Calculated density of states near the Fermi level and defect formation energy of point defects in crystals that contain nitrogen

We calculated the density of states near the Fermi level and defect formation energy of 14 point defects in crystals that contain nitrogen with PBEsol, using the unnamed code, and the results are listed below.

| crystal | crystal structure | defect | DOS within 0.4 eV of the Fermi level (states/eV per atom) | defect formation energy (eV) |
|---|---|---|---|---|
| PaN | rock salt | H interstitial, cell of 33 atoms | 0.872 | 0.46 |
| HfTi7N4 | Amm2 | N vacancy (site 1 of 3), cell of 23 atoms | 0.624 | 4.75 |
| HfMoN2 | P-6m2 | Mo vacancy, cell of 31 atoms | 0.447 | 0.16 |
| ZrTiNbN3 | Imm2 | Ti-on-Zr antisite, cell of 30 atoms | 0.411 | -0.01 |
| Sc4InN3 | P6_3/mmc | Sc-on-In antisite, cell of 48 atoms | 0.386 | 1.56 |
| Ti6CN5 | C2/m | N vacancy (site 3 of 3), cell of 23 atoms | 0.378 | 2.94 |
| TiTaCN | R3m | N vacancy, cell of 27 atoms | 0.357 | 2.18 |
| HfTi2N3 | P-3m1 | Ti vacancy, cell of 23 atoms | 0.332 | 3.70 |
| Hf2AlN | P6_3/mmc | H interstitial, cell of 33 atoms | 0.331 | -0.22 |
| Zr2Hf2TiN5 | R3m | H interstitial, cell of 41 atoms | 0.314 | 1.40 |
| ZrN | rock salt | H interstitial, cell of 33 atoms | 0.302 | 1.34 |
| Ta2NbN3 | P3 | N vacancy (next to 2 Nb and 3 Ta), cell of 35 atoms | 0.204 | 3.53 |
| NbN | WC type | O interstitial, cell of 37 atoms | 0.118 | 0.46 |
| InN | rock salt | N vacancy, cell of 31 atoms | 0.089 | 1.32 |

Sorting by defect formation energy does not bring any clear order into density of states near the Fermi level for this set. The density of states near the Fermi level ranges from 0.089 states/eV per atom for the N vacancy in InN up to 0.872 states/eV per atom for the H interstitial in PaN. These are neutral defects. Atoms removed or added are exchanged with the pure elements, and the energies refer to that.